Effective electron mass and minimum direct gap of crystals of 5 elements

For 11 crystals of 5 elements, the effective electron mass and minimum direct gap given here were calculated with LDA, using GPAW 26.7.0. The structural parameters on which these values rest were obtained in an earlier relaxation with r2SCAN.

```
crystal                electron mass (mₑ)  minimum direct gap (eV)
Mg2BeCd2HgS6 (Pm)                     0.2                     1.44
ZnBe5Cd3Hg3S12 (P31m)                 0.1                     0.68
TiZnCuAgS4 (I-4)                      1.3                     0.89
MgAlInTe2S2 (C2)                      0.2                     1.33
AlInHgTe2S2 (C2)                      0.1                     0.67
Al2Ga2SbAs2P (Aem2)                   0.1                     0.69
Mg2BeCd2HgSe6 (Pm)                    0.1                     0.89
CaAlInTe2S2 (C2)                      0.3                     2.11
ZnCuAgSiS4 (I-4)                      0.2                     0.99
Ca3LiMgB3N6 (R-3m)                    0.4                     2.59
NaLaHfSnO6 (I-4)                      0.6                     3.98
```

A tendency can be seen for the minimum direct gap to be larger in those crystals whose effective electron mass is larger. The tendency does not hold for TiZnCuAgS4 and Mg2BeCd2HgS6. With an effective electron mass of 1.3 mₑ, TiZnCuAgS4 exceeds Mg2BeCd2HgS6 (0.2 mₑ) in this respect, but its minimum direct gap of 0.89 eV is smaller than that of Mg2BeCd2HgS6, which is 1.44 eV. The minimum direct gap ranges from 0.67 eV for AlInHgTe2S2 to 3.98 eV for NaLaHfSnO6.